## Calculated volume per atom and density for crystals of space group P-3m1

Values of volume per atom and density for 9 crystals of space group P-3m1. They were calculated in CP2K with LDA. Mean atomic mass does not depend on the calculations. The formula fixes it. LDA usually gives volumes slightly smaller than measured. Densities are then slightly too high.

| crystal | volume per atom (Å³) | density (g/cm³) | mean atomic mass (u) |
|---|---|---|---|
| Si2C | 14.482 | 2.6 | 22.73 |
| TiS2 | 17.262 | 3.6 | 37.33 |
| FeBN2 | 9.505 | 4.1 | 23.67 |
| Ga2S3 | 18.245 | 4.3 | 47.13 |
| VSnS4 | 18.753 | 4.4 | 49.65 |
| AlB2As3 | 15.751 | 4.8 | 45.56 |
| SiGe5 | 21.375 | 5.1 | 65.21 |
| InGe2SbTe5 | 28.346 | 6.6 | 113.32 |
| GaInBi2O6 | 14.601 | 7.9 | 69.85 |

The highest density is that of GaInBi2O6, at 7.9 g/cm³. The lowest density is that of Si2C, at 2.6 g/cm³. Density and mean atomic mass tend to rise together. Where the density is higher, the mean atomic mass is mostly higher. FeBN2 goes against this: its density is higher than that of TiS2 (4.1 g/cm³ against 3.6 g/cm³), yet its mean atomic mass is lower (23.67 u against 37.33 u). Density is mean atomic mass over volume per atom. TiS2 has the heavier atoms, but its volume per atom of 17.262 Å³ exceeds the 9.505 Å³ of FeBN2 by enough to make it less dense.